We calculate the density and volume per atom of 11 crystals of three elements with SCAN, using VASP, and collect the results in the table below.

<table>
<tr><th>crystal</th><th>density (g/cm³)</th><th>volume per atom (Å³)</th></tr>
<tr><td>SiGeO4 (P321)</td><td>2.7</td><td>16.666</td></tr>
<tr><td>Si2N2O (Cmc2_1)</td><td>2.8</td><td>11.809</td></tr>
<tr><td>KNbO3 (Amm2)</td><td>4.5</td><td>13.196</td></tr>
<tr><td>GaInAs2 (P-4m2)</td><td>5.5</td><td>25.461</td></tr>
<tr><td>CdGeAs2 (I-42d)</td><td>5.5</td><td>25.163</td></tr>
<tr><td>Al2CoNi (Heusler)</td><td>6.2</td><td>11.566</td></tr>
<tr><td>BaSnO3 (Imma)</td><td>7.2</td><td>14.096</td></tr>
<tr><td>GePbO4 (Cmmm)</td><td>8.2</td><td>11.610</td></tr>
<tr><td>AuPdGe2 (Pmn2_1)</td><td>10.8</td><td>17.301</td></tr>
<tr><td>NbWMo (P3m1)</td><td>12.7</td><td>16.260</td></tr>
<tr><td>Hf3CN2 (P-3m1)</td><td>13.6</td><td>11.680</td></tr>
</table>

Of all entries, Hf3CN2 shows the highest density (13.6 g/cm³) and SiGeO4 the lowest (2.7 g/cm³). Knowing the density of a crystal here tells you little about its volume per atom. Mean atomic mass divided by volume per atom gives the density. If the mass is in u and the volume in Å³, the factor 1.6605 turns the quotient into g/cm³. The mean density is 5.1 g/cm³ for the 5 crystals that contain oxygen and 9.1 g/cm³ for the rest.